For 9 crystals of two elements I calculated the Fermi velocity and density of states near the Fermi level with PBE, using CP2K. The results are in the table. The crystal structures had been relaxed with PBEsol before these calculations. I took the mean atomic mass directly from the formula, as it did not come out of the calculations.

```
crystal   structure  mean Fermi velocity (×10⁵ m/s)  mean atomic mass (u)  DOS within 0.2 eV of the Fermi level (states/eV per atom)
PdBi      NiAs type                            8.43                 157.7                                                        0.5
NbW            Cmme                            6.39                 138.4                                                        0.6
AgMo           R-3m                            6.07                 101.9                                                        0.7
Ta2W           Fmmm                            5.61                 181.9                                                        0.9
Zr3Hf    Cu3Au type                            4.72                 113.0                                                        1.4
NiRu2         P-3m1                            3.69                  86.9                                                        1.4
Co2Ru         P-3m1                            3.33                  73.0                                                        1.4
ZrTa          P-3m1                            3.01                 136.1                                                        1.5
MnCo2         P-3m1                            2.88                  57.6                                                        1.5
```

Of all the crystals in the table, PdBi came out with the highest Fermi velocity, 8.43 ×10⁵ m/s, while MnCo2 came out with the lowest Fermi velocity, 2.88 ×10⁵ m/s. Crystals with a higher density of states near the Fermi level mostly had a lower Fermi velocity.